## Calculated mean nearest-neighbour distance and energy above the bulk of single layers

This memo covers 18 single layers. Their mean nearest-neighbour distance and energy above the bulk were calculated with MACE 0.3.16 using MACE-MPA-0+D3(BJ), and the results are tabulated below.

| crystal | mean nearest-neighbour distance (Å) | energy above the bulk (J/m²) |
|---|---|---|
| Ge2CO2 | 1.86 | 0.773 |
| MgPbO2 | 2.11 | 0.506 |
| ZrTiI2N2 | 2.34 | 0.299 |
| W2MoSeS5 | 2.42 | 0.535 |
| Pt2SnSe3S3 | 2.45 | 0.536 |
| ZrHf2TiS8 | 2.50 | 0.405 |
| Ga3Te2Se | 2.52 | 0.321 |
| Hf2TiSe3S3 | 2.53 | 0.481 |
| NiICl | 2.54 | 0.290 |
| Hf2SeS3 | 2.56 | 0.418 |
| ZrS2 | 2.57 | 0.419 |
| Sb4Se3S3 | 2.59 | 0.590 |
| WTeSe | 2.61 | 0.642 |
| In6Te2Se3S | 2.67 | 0.275 |
| BiSb3Se6 | 2.83 | 0.352 |
| Y2GeI2 | 2.99 | 0.323 |
| Sb4Te5Se | 2.99 | 0.480 |
| BiSb3Te6 | 3.02 | 0.500 |

In this table there is no clear relationship between energy above the bulk and mean nearest-neighbour distance. The 3 crystals that contain iodine have a mean energy above the bulk of 0.304 J/m², against 0.482 J/m² for the remainder.